**Calculated density, density of states near the Fermi level and elastic constant C12 of crystals that contain mercury**

We begin with a table of 11 crystals that contain mercury, giving the density, density of states near the Fermi level and elastic constant C12 of each as calculated with PBEsol in the program SIESTA 5.4.2.

```
crystal,density (g/cm³),DOS within 0.2 eV of the Fermi level (states/eV per atom),C12 (GPa)
AuHg (NiAs type),14.741,0.2,101
AgHg (CsCl type),13.943,0.3,122
AuHgH3 (cubic perovskite),12.202,0.4,87
ScHg3C (Pm-3m),11.566,0.5,62
HgS (rock salt),9.505,0.4,64
AgHgH3 (cubic perovskite),9.283,0.2,64
CuHgO2 (P3m1),9.120,0.8,109
KGaHg2 (F-43m),9.076,0.4,43
BaHg2P2 (P-3m1),8.025,0.1,38
Hg2SnS3 (P-3m1),7.987,0.2,59
Li4NiHg2Sn (R3m),7.944,0.3,44
```

As a general tendency, where the density is higher, the elastic constant C12 is higher too. This does not hold for every pair. Although the density of ScHg3C (11.566 g/cm³) is higher than that of CuHgO2 (9.120 g/cm³), the elastic constant C12 of ScHg3C is lower: 62 GPa against 109 GPa. Likewise, KGaHg2 has a higher density than Hg2SnS3 (9.076 g/cm³ and 7.987 g/cm³ respectively), while its elastic constant C12 is lower (43 GPa and 59 GPa). The density hardly distinguishes AgHgH3 (9.283 g/cm³) from CuHgO2 (9.120 g/cm³), yet their elastic constants C12 differ markedly, at 64 GPa and 109 GPa. The elastic constant C12 is highest for AgHg (122 GPa) and lowest for BaHg2P2 (38 GPa).